Below are 7 point defects in crystals that contain niobium. Their outward shift of the neighbours and density of states near the Fermi level were calculated using r2SCAN+rVV10 as implemented in VASP.

```
crystal,crystal structure,defect,mean outward shift of neighbours (Å),DOS within 0.4 eV of the Fermi level (states/eV per atom)
NbW2MoSe8,Pmm2,"W vacancy (site 2 of 2), cell of 23 atoms",0.01,0.59
NbMoTe2Se2,P-6m2,"Mo-on-Te antisite, cell of 24 atoms",-0.19,0.52
NbMoTeSe3,P3m1,"Mo-on-Nb antisite, cell of 24 atoms",-0.05,0.35
NbWMo2Se8,P-6m2,"W-on-Se antisite (site 4 of 4), cell of 36 atoms",-0.21,0.35
Nb2WMoSe8,Pmm2,"Nb vacancy (site 2 of 2), cell of 23 atoms",0.03,0.26
NbW2SnS8,P-6m2,"W vacancy, cell of 35 atoms",0.09,0.25
NbW3Se8,Pmm2,"W vacancy (site 3 of 3), cell of 23 atoms",0.05,0.24
```

In most cases a crystal with a larger outward shift of the neighbours has a lower density of states near the Fermi level. The tendency does not hold for the W vacancy in NbW2MoSe8 against the W-on-Se antisite in NbWMo2Se8: the outward shift of the neighbours is larger for the W vacancy in NbW2MoSe8 (0.01 Å against -0.21 Å), whereas its density of states near the Fermi level is higher (0.59 states/eV per atom against 0.35 states/eV per atom). The density of states near the Fermi level ranges from 0.24 states/eV per atom for the W vacancy in NbW3Se8 to 0.59 states/eV per atom for the W vacancy in NbW2MoSe8.